The table lists the maximum zone-centre phonon frequency without LO shift and mean nearest-neighbour distance of 11 crystals that contain tellurium. All values were calculated with r2SCAN+D3(BJ) in the unnamed code.

| crystal | max. phonon at Γ, no LO shift (cm⁻¹) | mean nearest-neighbour distance (Å) |
|---|---|---|
| TeH3C4 (P2_1/c) | 3217.61 | 1.2416 |
| TeO3 (R-3c) | 853.10 | 1.9139 |
| SrPtTeO6 (P312) | 681.63 | 2.0130 |
| SiTe2 (Ibam) | 413.40 | 2.5221 |
| WTeSe (P-6m2) | 297.57 | 2.6269 |
| As3PTe6 (Pm) | 266.22 | 2.6876 |
| HfTeSe (C2/m) | 206.47 | 2.7361 |
| InTe (P-6m2) | 206.27 | 2.8130 |
| InTe (R3m) | 205.89 | 2.8131 |
| Sb4Te4SeS (P2/m) | 187.70 | 2.9524 |
| Pt3Te5Se (R3) | 178.78 | 2.6406 |

In most cases, a larger mean nearest-neighbour distance goes with a lower maximum zone-centre phonon frequency without LO shift. InTe (P-6m2) and Pt3Te5Se go against this tendency. The mean nearest-neighbour distance of InTe (P-6m2) is larger, 2.8130 Å against 2.6406 Å. Yet its maximum zone-centre phonon frequency without LO shift is higher, 206.27 cm⁻¹ against 178.78 cm⁻¹. The maximum zone-centre phonon frequency without LO shift is highest for TeH3C4, with 3217.61 cm⁻¹. It is lowest for Pt3Te5Se, with 178.78 cm⁻¹.